**Table of band gap, electron affinity and ionisation energy for single layers**

Below are 9 single layers. The band gap, electron affinity and ionisation energy in the table come from PBE0@PBE calculations run in GPAW 26.7.0. All geometries come from an earlier relaxation with PBE.

```
crystal    band gap (eV)  electron affinity (eV)  ionisation energy (eV)
InBiTe2Se           1.42                    4.55                   5.971
ZrHfPtS6            2.85                    4.34                   7.187
InS                 3.10                    4.11                   7.216
Bi2Te3              2.01                    4.09                   6.102
WMoS4               2.97                    3.45                   6.420
CdBr2               5.09                    3.45                   8.536
AlSe                3.40                    3.31                   6.709
GeTe                1.87                    2.91                   4.774
Ge6Te5S             1.98                    2.88                   4.864
```

CdBr2 has the largest band gap in the table at 5.09 eV, and InBiTe2Se the smallest band gap at 1.42 eV. There is a tendency for the ionisation energy to be higher where the band gap is larger. WMoS4 has a larger band gap than ZrHfPtS6 (2.97 eV vs. 2.85 eV), yet the ionisation energy of WMoS4 is lower: 6.420 eV vs. 7.187 eV. Split the table into the 4 crystals that contain tellurium and the others: the mean band gap is 1.82 eV for the first group and 3.48 eV for the second.